This table holds calculated values of lattice parameter c and Young's modulus for 9 crystals of space group P-42m. The calculations used Stillinger-Weber and were run in LAMMPS.

| crystal | c (Å) | Young's modulus (GPa) |
|---|---|---|
| Hg4Te2SeS | 6.24 | 45 |
| ZnCdHg2Te4 | 6.40 | 46 |
| Zn2CdHgTe4 | 6.30 | 49 |
| Cd4Te2SeS | 6.27 | 65 |
| ZnCdHg2S4 | 5.79 | 73 |
| Cd4TeSe2S | 6.08 | 74 |
| Zn4TeSe2S | 5.74 | 87 |
| Zn4Te2SeS | 5.89 | 87 |
| Zn4TeSeS2 | 5.67 | 91 |

Of all entries, Zn4TeSeS2 has the highest Young's modulus, 91 GPa, and Hg4Te2SeS the lowest, 45 GPa. The lattice parameter c and the Young's modulus tend to move in opposite directions. Where the lattice parameter c is larger, the Young's modulus is mostly lower. An exception appears between Zn2CdHgTe4 (lattice parameter c 6.30 Å, Young's modulus 49 GPa) and Hg4Te2SeS (lattice parameter c 6.24 Å, Young's modulus 45 GPa). The lattice parameter c is larger for Zn2CdHgTe4, but its Young's modulus is higher. The Young's modulus decreases throughout the series Zn4Te2SeS 87 GPa, Cd4Te2SeS 65 GPa, Hg4Te2SeS 45 GPa, in which only one element changes down a group.

Calculations of this kind do not show whether all of these crystals can be made. Some exist only on paper.